## Band gaps across crystals of three elements, computed values

For 9 crystals of three elements we computed the band gaps with HSE06 in the unnamed plane-wave code, and the results are collected in the table. Before these calculations, the structures had already been relaxed with rVV10. The mean atomic mass is included for reference and is simply worked out from the formula of each crystal.

<table>
<tr><th>crystal</th><th>structure</th><th>mean atomic mass (u)</th><th>band gap (eV)</th></tr>
<tr><td>W4Te5S3</td><td>P3m1</td><td>122</td><td>0.423</td></tr>
<tr><td>CdHgS2</td><td>P-6m2</td><td>94</td><td>0.894</td></tr>
<tr><td>HgGe2Br6</td><td>P-3m1</td><td>92</td><td>2.548</td></tr>
<tr><td>SnPbO2</td><td>Pmm2</td><td>89</td><td>0.856</td></tr>
<tr><td>CdSn5S6</td><td>Cmm2</td><td>75</td><td>0.566</td></tr>
<tr><td>AlBSb2</td><td>P-6m2</td><td>70</td><td>0.000</td></tr>
<tr><td>ZnSn3O4</td><td>P4mm</td><td>61</td><td>1.924</td></tr>
<tr><td>AlBAs2</td><td>C2/m</td><td>47</td><td>0.000</td></tr>
<tr><td>AlB3N4</td><td>C2/m</td><td>14</td><td>4.011</td></tr>
</table>

The mean atomic mass does not follow the band gap in any clear way across these crystals.